We calculated the Fermi velocity and density of states near the Fermi level of 13 crystals of two elements with PW91, using Quantum ESPRESSO, and collected the results in the table. All structures had first been relaxed with a separate method, PBE.

```
crystal              mean Fermi velocity (×10⁵ m/s)  DOS within 0.2 eV of the Fermi level (states/eV per atom)
TiTa (CsCl type)                               3.61                                                      2.067
Al2W (antifluorite)                            3.77                                                      1.154
InSi (zinc blende)                             6.63                                                      0.711
SnPb (CsCl type)                              12.13                                                      0.637
MoN (WC type)                                  6.13                                                      0.561
InSi (wurtzite)                                7.28                                                      0.516
InSi (I-4m2)                                   9.96                                                      0.510
InSi (rock salt)                              12.02                                                      0.506
PdBi (NiAs type)                               8.43                                                      0.493
MgPb (P4/mmm)                                 11.91                                                      0.449
Al3Ag (C2/m)                                  11.16                                                      0.350
NbN (wurtzite)                                 3.23                                                      0.303
SiSn (P-3m1)                                   4.39                                                      0.288
```

Sorting by Fermi velocity does not sort the crystals by density of states near the Fermi level in any clear way, so the two seem unrelated in this table.